**Calculated band gap and net spin moment per atom of crystals of space group C2/m**

We ran rSCAN calculations in VASP for 9 crystals of space group C2/m. The table shows the resulting band gap and net spin moment per atom. All crystal structures had been relaxed with PBE before these calculations.

| crystal | band gap (eV) | net moment per atom (μB) |
|---|---|---|
| V2NiSnO8 | 2.2 | 0.17 |
| Ta2Cu2O7 | 1.7 | 0.00 |
| V2Cu2O7 | 1.3 | 0.00 |
| Li2NbMn3O8 | 0.3 | 0.29 |
| Li2Mn3SbO8 | 0.3 | 0.29 |
| FeNi | 0.0 | 1.75 |
| MnFeNi2 | 0.0 | 1.93 |
| CuSnO3 | 0.0 | 0.20 |
| CoTc | 0.0 | 0.48 |

Where the net spin moment per atom is larger, the band gap is usually smaller. Not all crystals follow this. V2NiSnO8 has a larger net spin moment per atom than V2Cu2O7, 0.17 μB against 0.00 μB. Its band gap, 2.2 eV, is still larger than the 1.3 eV of V2Cu2O7. The mean net spin moment per atom is 0.16 μB for the 6 crystals that contain oxygen and 1.39 μB for the rest.